Calculated values of elastic constant C11, lattice parameter a and elastic constant C44 for 8 crystals with the zinc-blende structure follow. Method: Stillinger-Weber, program: LAMMPS.

```
crystal  C11 (GPa)  a (Å)  C44 (GPa)
ZnS         104.49   5.41      23.80
ZnSe         92.64   5.67      30.25
CdS         108.04   5.83      46.58
HgS          92.76   5.86      29.37
CdSe         87.50   6.05      35.82
HgSe         70.47   6.08      22.76
ZnTe         72.97   6.10      22.81
HgTe         56.65   6.46      17.55
```

A higher elastic constant C11 tends to go with a smaller lattice parameter a in this set. The trend breaks for CdS and ZnS. Although the elastic constant C11 of CdS is higher, at 108.04 GPa against 104.49 GPa, its lattice parameter a of 5.83 Å is larger than the 5.41 Å of ZnS.

Of all entries, HgTe reaches the largest lattice parameter a (6.46 Å), while ZnS has the smallest (5.41 Å). Lattice parameter a down the group, one element varied: HgS 5.86 Å, HgSe 6.08 Å, HgTe 6.46 Å. Each step is an increase. Averaged over the 3 crystals that contain sulfur, the lattice parameter a is 5.70 Å. The remaining entries average 6.07 Å.